**Product of resistivity and mean free path and formation energy of crystals of the NiAs type**

Values of product of resistivity and mean free path and formation energy were computed with PBE in VASP 6.6.1 for 9 crystals of the NiAs type. They are listed below.

```
crystal  resistivity × mean free path (×10⁻¹⁶ Ω m²)  formation energy (eV/atom)
FeSb                                         10.213                      0.0180
MnPd                                          8.911                     -0.0149
NiBi                                          9.039                     -0.0259
RhBi                                          9.193                     -0.1463
PtBi                                          9.915                     -0.2716
PdBi                                         10.433                     -0.3018
PtSb                                         10.575                     -0.4127
VSe                                          17.236                     -0.5030
VP                                           14.793                     -0.8343
```

With 17.236 ×10⁻¹⁶ Ω m², VSe has the largest product of resistivity and mean free path in the table, while MnPd has the smallest, 8.911 ×10⁻¹⁶ Ω m². A higher formation energy usually goes together with a smaller product of resistivity and mean free path in this table. This does not hold for FeSb and NiBi: FeSb has the higher formation energy of the two, 0.0180 eV/atom compared with -0.0259 eV/atom, while its product of resistivity and mean free path of 10.213 ×10⁻¹⁶ Ω m² is larger than the 9.039 ×10⁻¹⁶ Ω m² of NiBi. For the 4 crystals that contain bismuth, the mean product of resistivity and mean free path is 9.645 ×10⁻¹⁶ Ω m². The rest have a mean of 12.346 ×10⁻¹⁶ Ω m². In the series NiBi 9.039 ×10⁻¹⁶ Ω m², PdBi 10.433 ×10⁻¹⁶ Ω m², PtBi 9.915 ×10⁻¹⁶ Ω m², one element is replaced by the next one down its group, but the product of resistivity and mean free path does not change in one direction throughout.